Computed densities of states near the Fermi level for crystals that contain molybdenum

We calculated the densities of states near the Fermi level of 15 crystals that contain molybdenum. The method was PBEsol. The calculations ran in VASP. The atomic positions and cells had already been relaxed with PBE. The mean atomic mass is not a result of the calculations. It follows from the formula.

```
crystal     structure  mean atomic mass (u)  DOS within 0.2 eV of the Fermi level (states/eV per atom)
WMo3N2           Imm2                  83.3                                                      0.553
HfTi2MoSi4       Pmm2                  60.3                                                      0.649
NbMo7           Im-3m                  95.6                                                      0.574
TiMoN2          P-6m2                  43.0                                                      0.599
WMoO5            I4mm                  51.4                                                      0.398
MoSiGe           I4mm                  65.6                                                      0.138
MoSiC2           P3m1                  37.0                                                      0.440
W2MoSi6          Immm                  70.2                                                      0.090
TaV2MoO6           R3                  47.5                                                      0.422
MoPC             Pmm2                  46.3                                                      0.496
MoGe            P2_13                  84.3                                                      0.752
VMoN2            Pmm2                  43.7                                                      0.489
TaMo5            Cmmm                 110.1                                                      0.532
Al5CuWMo       P4/mmm                  59.8                                                      0.125
MoGe2          I4/mmm                  80.4                                                      0.257
```

The mean atomic mass does not tell us much about the density of states near the Fermi level here. MoGe has the highest density of states near the Fermi level, with 0.752 states/eV per atom. W2MoSi6 has the lowest, with 0.090 states/eV per atom.